## Results for films with (001) faces: band gap, ionisation energy and electron affinity

For 12 films with (001) faces we compute the band gap, ionisation energy and electron affinity with PBE in GPAW. The table gives the values.

| crystal | crystal structure | film | band gap (eV) | ionisation energy (eV) | electron affinity (eV) |
|---|---|---|---|---|---|
| SnO2(001) | Pbcn | 7.9 Å | 0.59 | 7.3 | 6.66 |
| GeSnO4(001) | P2/c | 7.6 Å | 0.84 | 7.3 | 6.49 |
| Ti3Se2O4(001) | – | 7 Å, Se at the surface | 0.65 | 6.1 | 5.45 |
| Sc2AlN3(001) | – | 14 Å, Al at the surface | 0.25 | 5.3 | 5.08 |
| NaMnF4(001) | P2_1/c | 11.2 Å | 1.53 | 6.5 | 4.96 |
| WPbO4(001) | I4_1/a | 12.2 Å | 3.22 | 7.3 | 4.09 |
| Ge(001) | diamond | 14.4 Å, H-capped | 0.55 | 4.6 | 4.03 |
| Si2Ge(001) | C2/m | 19.2 Å, H-capped | 0.76 | 4.5 | 3.71 |
| SrI2(001) | Pnma | 4.3 Å | 3.52 | 6.4 | 2.86 |
| LuNbO4(001) | P2_1 | 16.0 Å | 2.53 | 3.8 | 1.31 |
| CsCl(001) | rock salt | 7.1 Å | 4.62 | 5.8 | 1.14 |
| RbBH4(001) | F-43m | 17.4 Å | 5.65 | 6.5 | 0.89 |

The electron affinity and the band gap tend to run in opposite directions: where the electron affinity is larger, the band gap is usually smaller. A case that does not fit is the comparison of GeSnO4(001) (electron affinity 6.49 eV, band gap 0.84 eV) with Ge(001) (electron affinity 4.03 eV, band gap 0.55 eV), where the larger electron affinity is accompanied by a larger band gap.

Another exception concerns SnO2(001) and Sc2AlN3(001). The electron affinity of SnO2(001) reaches 6.66 eV, while that of Sc2AlN3(001) is 5.08 eV, but the band gap of SnO2(001) is larger at 0.59 eV compared with 0.25 eV for Sc2AlN3(001). The 3 crystals that contain germanium have a mean band gap of 0.72 eV, and the others have one of 2.51 eV. The electron affinity barely separates WPbO4(001) (4.09 eV) from Ge(001) (4.03 eV), while the band gap does: 3.22 eV against 0.55 eV. RbBH4(001) has the largest band gap in the table (5.65 eV), and Sc2AlN3(001) has the smallest band gap (0.25 eV).